Computed volume per atom and density in crystals of two elements

The table below lists the volume per atom and density of 13 crystals of two elements, which I calculated with AM05 in Quantum ESPRESSO. Unlike the other values, the mean atomic mass follows from the chemical formula and not from the calculations.

```
crystal             volume per atom (Å³)  density (g/cm³)  mean atomic mass (u)
YMg (CsCl type)                     26.9              3.5                  56.6
Si3Sn5 (Cm)                         28.8              4.9                  84.7
WO2 (P4_2/mnm)                      10.9             10.9                  71.9
InSb (wurtzite)                     34.9              5.6                 118.3
ZnAg3 (Cu3Au type)                  15.9             10.1                  97.2
Pt3N (P6_322)                       13.3             18.6                 149.8
AlN (wurtzite)                      10.5              3.2                  20.5
Lu2O3 (R-3c)                        13.0             10.2                  79.6
GaP (zinc blende)                   20.3              4.1                  50.3
MgAu (CsCl type)                    17.3             10.6                 110.6
GaN (zinc blende)                   11.4              6.1                  41.9
Si3Ge (P-4m2)                       20.7              3.1                  39.2
InAs (zinc blende)                  28.4              5.5                  94.9
```

Where the density is higher, the mean atomic mass is mostly higher as well. I would point to WO2 and InSb as a case that goes against this. Although WO2 has the higher density (10.9 g/cm³, compared with 5.6 g/cm³), its mean atomic mass (71.9 u) is lower than that of InSb (118.3 u). Why is InSb the less dense one despite its heavier atoms? Its volume per atom of 34.9 Å³ exceeds the 10.9 Å³ of WO2, and that outweighs the extra mass. At one end of the range in density stands Pt3N with 18.6 g/cm³, at the other Si3Ge with 3.1 g/cm³.